## Density and volume per atom of crystals that contain zinc

The following table collects density and volume per atom for 12 crystals that contain zinc. These are calculated values, obtained with SevenNet-0 using SevenNet. The mean atomic mass in the table is not a result of the calculations. It follows directly from the formula.

| crystal | density (g/cm³) | volume per atom (Å³) | mean atomic mass (u) |
|---|---|---|---|
| ZnSnP2 (I-42d) | 4.4 | 23.295 | 62 |
| Zr6ZnCo (Pm-3) | 6.9 | 20.156 | 84 |
| Sc4ZnCdO8 (F-43m) | 4.5 | 12.871 | 35 |
| CaZnC2O6 (R-3) | 3.3 | 11.181 | 23 |
| MgZnO2 (Pmc2_1) | 4.1 | 12.340 | 30 |
| Zn4Sb2S (P4/mmm) | 5.5 | 23.320 | 77 |
| Zn4GaInO7 (P6_3/mmc) | 5.8 | 12.317 | 43 |
| Zn2CuO3 (P6_3mc) | 5.5 | 12.185 | 40 |
| Zr6ZnNi (Pm-3) | 6.9 | 20.317 | 84 |
| Zn2PHO5 (P-1) | 4.0 | 11.321 | 27 |
| MgZnBr4 (Cmmm) | 3.9 | 28.805 | 68 |
| VZn3 (Cu3Au type) | 7.3 | 14.084 | 62 |

There is a tendency in the table for the mean atomic mass to be higher where the volume per atom is larger. The tendency is not without exceptions. Compare MgZnBr4 with Zr6ZnCo: the volume per atom of MgZnBr4, 28.805 Å³, is larger than the 20.156 Å³ of Zr6ZnCo, and yet the mean atomic mass of MgZnBr4, 68 u, is lower than that of Zr6ZnCo, 84 u. Of all the crystals listed, MgZnBr4 has the largest volume per atom, at 28.805 Å³. The smallest volume per atom belongs to CaZnC2O6, at 11.181 Å³.